**Comparison of crystals that contain molybdenum by calculated density and mean nearest-neighbour distance**

For 17 crystals that contain molybdenum, the density and mean nearest-neighbour distance were calculated with MACE-MPA-0+D3(BJ) using MACE, and the results are given in the table. Unlike the other quantities, the mean atomic mass was not calculated but derived from the formula.

```
crystal          mean atomic mass (u)  density (g/cm³)  mean nearest-neighbour distance (Å)
Mo2SeS3 (C2/m)                     61            5.546                               2.4262
Cr2MoSi6 (C222)                    41            5.568                               2.4364
Mo2TeS3 (P-6m2)                    69            6.040                               2.4877
MoSeS (Imm2)                       69            6.069                               2.4476
MoSeS (Pm)                         69            6.097                               2.4487
WMoS4 (C2/m)                       68            6.285                               2.4042
Mo2Se3S (P2/m)                     77            6.498                               2.4706
MoTeS (Cm)                         85            6.560                               2.5093
Mo4Se7S (P3m1)                     81            6.704                               2.5128
W3MoS8 (Pmm2)                      75            6.968                               2.4064
WMo3Se6S2 (Cm)                     84            7.030                               2.4728
W4MoS10 (Cm)                       77            7.229                               2.4067
MoN2 (P-6m2)                       41            7.406                               1.6138
W2Mo2Se5S3 (Pm)                    88            7.408                               2.4594
MoTeSe (P-3m1)                    101            7.452                               2.6037
MoTeSe (P6_3mc)                   101            7.485                               2.6040
WMoSe4 (Pmmn)                      99            7.995                               2.5300
```

The highest density in the table is found for WMoSe4 (7.995 g/cm³), and the lowest density for Mo2SeS3 (5.546 g/cm³). Crystals with a higher density tend to have a higher mean atomic mass as well. Counter to the trend, MoN2 shows a mean atomic mass of 41 u, which is lower than the 77 u found for Mo2Se3S, even though MoN2 has the higher density (7.406 g/cm³ against 6.498 g/cm³). That Mo2Se3S is less dense than MoN2 despite its heavier atoms follows from the volume per atom: 19.628 Å³ for Mo2Se3S, compared with 9.264 Å³ for MoN2. A mean density of 7.152 g/cm³ is obtained for the 6 crystals that contain tungsten, and one of 6.493 g/cm³ for the rest. The mean atomic mass of MoN2 is 41 u, that of MoTeSe (P-3m1) is 101 u, although their densities are close, at 7.406 g/cm³ and 7.452 g/cm³.